Crystals of two elements: densities of states near the Fermi level

For 8 crystals of two elements, the table gives the densities of states near the Fermi level. These are calculated values, obtained with LDA in Quantum ESPRESSO 7.5. The atomic positions and cell shapes come from an earlier relaxation with rev-vdW-DF2. Unlike the other columns, the mean atomic mass needs no calculation of this kind, since the formula alone fixes it.

\begin{tabular}{lrr}
\hline
crystal & mean atomic mass (u) & DOS within 0.2 eV of the Fermi level (states/eV per atom) \\
\hline
TaSe2 (CdI2 type) & 113.0 & 0.52 \\
SnC (Imm2) & 65.4 & 0.27 \\
HfTe2 (CdI2 type) & 144.6 & 0.29 \\
HgS (Cmcm) & 116.3 & 0.36 \\
VS2 (CdI2 type) & 38.4 & 0.71 \\
HgSe (Cmcm) & 139.8 & 0.50 \\
GeSe (NiAs type) & 75.8 & 0.15 \\
FeI3 (P6\_3/mcm) & 109.1 & 0.98 \\
\hline
\end{tabular}

If we sort the crystals by density of states near the Fermi level, their mean atomic mass follows no clear pattern. The density of states near the Fermi level ranges from 0.15 states/eV per atom for GeSe up to 0.98 states/eV per atom for FeI3.